**Computed maximum zone-centre phonon frequency without LO shift, Fermi velocity, formation energy and density of states near the Fermi level of crystals of three elements**

The table below lists the maximum zone-centre phonon frequency without LO shift, Fermi velocity, formation energy and density of states near the Fermi level of 6 crystals of three elements, all calculated with r2SCAN+rVV10 in the unnamed plane-wave code.

```
crystal  structure  max. phonon at Γ, no LO shift (cm⁻¹)  mean Fermi velocity (×10⁵ m/s)  formation energy (eV/atom)  DOS within 0.2 eV of the Fermi level (states/eV per atom)
Ti2CdPb       Pmmm                                 231.3                           3.452                      -0.031                                                      0.705
TaCo2Ru     P4/mmm                                 247.1                           3.501                      -0.112                                                      0.880
AlNiCu2    Heusler                                 321.1                           8.248                      -0.213                                                      0.392
TaCo2Rh     P4/mmm                                 270.9                           3.617                      -0.249                                                      0.631
Ti2ZnSn       Pmmm                                 275.1                           3.588                      -0.303                                                      0.668
AlRu2Mo    Heusler                                 322.8                           2.567                      -0.343                                                      0.893
```

The highest maximum zone-centre phonon frequency without LO shift in the table was found for AlRu2Mo (322.8 cm⁻¹), the lowest maximum zone-centre phonon frequency without LO shift for Ti2CdPb (231.3 cm⁻¹). The formation energy and the maximum zone-centre phonon frequency without LO shift mostly ran in opposite directions: crystals with a higher formation energy generally showed a lower maximum zone-centre phonon frequency without LO shift. AlNiCu2 did not follow this tendency. Its formation energy was higher than that of TaCo2Rh (-0.213 eV/atom against -0.249 eV/atom), yet its maximum zone-centre phonon frequency without LO shift was higher, at 321.1 cm⁻¹ against 270.9 cm⁻¹.